All 14 point defects in crystals that contain oxygen in the table were run with PET-OMat-S in UPET 0.3.1, and the columns give outward shift of the neighbours and maximum shift of a host atom.

| crystal | crystal structure | defect | mean outward shift of neighbours (Å) | max. shift of a host atom (Å) |
|---|---|---|---|---|
| Zr3HfO8 | Pmm2 | O vacancy (site 5 of 6), cell of 23 atoms | -0.07 | 0.138 |
| ReWO6 | P4/mmm | W-on-Re antisite, cell of 32 atoms | 0.02 | 0.022 |
| Al2CuAgO4 | P-6m2 | Ag vacancy, cell of 31 atoms | 0.03 | 0.052 |
| LiTiO2 | I4_1/amd | Li-on-Ti antisite, cell of 32 atoms | 0.05 | 0.153 |
| SrCrO3 | cubic perovskite | Sr vacancy, cell of 39 atoms | 0.06 | 0.119 |
| SiGeN2O | Cm | Ge vacancy, −2.25% biaxial strain in the (100) plane, cell of 29 atoms | 0.12 | 0.444 |
| Sr2TiO4 | Fmmm | Sr vacancy, −2% biaxial strain in the (110) plane, cell of 34 atoms | 0.12 | 0.242 |
| Ca6GeSnO2 | Fm-3m | Ca vacancy, cell of 29 atoms | 0.14 | 0.270 |
| Li3VO4 | Pmn2_1 | Li vacancy (site 1 of 2), cell of 31 atoms | 0.18 | 0.223 |
| Ca2PbO4 | Pbam | Ca vacancy, cell of 27 atoms | 0.19 | 0.328 |
| MgZnO2 | Pm | Zn vacancy (site 2 of 3), cell of 23 atoms | 0.21 | 0.226 |
| VInSi2O8 | I-4m2 | Si vacancy (site 1 of 2), cell of 35 atoms | 0.21 | 0.714 |
| MgZn3O4 | P3m1 | Zn vacancy (site 4 of 6), cell of 47 atoms | 0.27 | 0.339 |
| BaAlBO3F2 | P-62c | Al vacancy, cell of 47 atoms | 0.28 | 0.300 |

The largest outward shift of the neighbours in the table belongs to the Al vacancy in BaAlBO3F2 at 0.28 Å, and the smallest to the O vacancy in Zr3HfO8 at -0.07 Å. There is a tendency for outward shift of the neighbours and maximum shift of a host atom to rise together: where the outward shift of the neighbours is larger, the maximum shift of a host atom is usually larger too. The Zn vacancy in MgZnO2 goes against this: its outward shift of the neighbours is larger than that of the Ge vacancy in SiGeN2O (0.21 Å against 0.12 Å), yet its maximum shift of a host atom is smaller, 0.226 Å against 0.444 Å.